### Table of outward shift of the neighbours, defect formation energy and maximum shift of a host atom for point defects in crystals that contain zirconium

This table contains calculated outward shift of the neighbours, defect formation energy and maximum shift of a host atom for 6 point defects in crystals that contain zirconium. Method: MACE-MPA-0. Program: MACE 0.3.16.

```
crystal    crystal structure                                      defect  mean outward shift of neighbours (Å)  defect formation energy (eV)  max. shift of a host atom (Å)
ZrHfMo4                F-43m         Hf-on-Mo antisite, cell of 24 atoms                                   0.1                         0.525                           0.07
ZrVAl6                P4/mmm          Al-on-V antisite, cell of 32 atoms                                   0.0                         0.755                           0.07
ZrTi3N4                Pm-3m  N vacancy (next to 6 Ti), cell of 31 atoms                                   0.1                         2.158                           0.15
ZrHf5N6                 P2/m  Hf vacancy (site 3 of 3), cell of 23 atoms                                   0.1                         2.236                           0.10
ZrP                rock salt                 P vacancy, cell of 31 atoms                                   0.1                         2.575                           0.09
Sr2ZrSnO6               I4/m         Zr-on-Sr antisite, cell of 30 atoms                                  -0.2                         2.917                           0.40
```

Where the defect formation energy is higher, the maximum shift of a host atom is mostly larger as well. Against the trend, the P vacancy in ZrP, although its defect formation energy (2.575 eV) is higher than that of the N vacancy in ZrTi3N4 (2.158 eV), has a maximum shift of a host atom of 0.09 Å, which is smaller than the 0.15 Å of the N vacancy in ZrTi3N4.